# Films that contain titanium: mean nearest-neighbour distance and density of states near the Fermi level

Collected here are 13 films that contain titanium together with their mean nearest-neighbour distance and density of states near the Fermi level, as calculated in the unnamed plane-wave code with PBEsol.

```
crystal            crystal structure                     film  mean nearest-neighbour distance (Å)  DOS within 0.2 eV of the Fermi level (states/eV per atom)
TiO(10-11)                         –    7 Å, O at the surface                                 1.96                                                      0.545
Ti3Cr2N5(100)                   C2/m                   17.0 Å                                 1.97                                                      0.368
Ti2Pd(101)                    I4/mmm                    5.9 Å                                 2.66                                                      1.341
Ti3Au(111)                Cu3Au type                    7.0 Å                                 2.81                                                      1.517
TiSi2(001)                         –  11 Å, Ti at the surface                                 2.51                                                      0.557
TiAlRu2(110)                  P4/mmm                    8.5 Å                                 2.56                                                      0.693
ZrTiSi4(110)                    F222                    6.4 Å                                 2.50                                                      0.552
Ti3Ta2AlC3(11-20)                  –   9 Å, Al at the surface                                 2.07                                                      0.593
Ti2GaC(10-10)               P6_3/mmc                    5.3 Å                                 2.21                                                      0.924
TiV3Al2C2(11-20)                P3m1                    7.3 Å                                 2.14                                                      0.680
HfTiSiGe(010)                     Pm                   12.9 Å                                 2.54                                                      0.443
Ti3Ta2Mo5(010)                     –  12 Å, Ta at the surface                                 2.68                                                      1.107
Hf2TiC3(110)                  I4/mmm                   11.3 Å                                 2.19                                                      0.153
```

Among these crystals, TiO(10-11) has the smallest mean nearest-neighbour distance, 1.96 Å, and Ti3Au(111) the largest, 2.81 Å. The density of states near the Fermi level and the mean nearest-neighbour distance largely go together: a higher density of states near the Fermi level usually comes with a larger mean nearest-neighbour distance. One exception is TiV3Al2C2(11-20), which has a higher density of states near the Fermi level than HfTiSiGe(010) (0.680 states/eV per atom against 0.443 states/eV per atom) but a smaller mean nearest-neighbour distance (2.14 Å against 2.54 Å). The comparison of TiO(10-11) with ZrTiSi4(110) shows that a similar density of states near the Fermi level (0.545 states/eV per atom and 0.552 states/eV per atom) does not imply a similar mean nearest-neighbour distance (1.96 Å and 2.50 Å).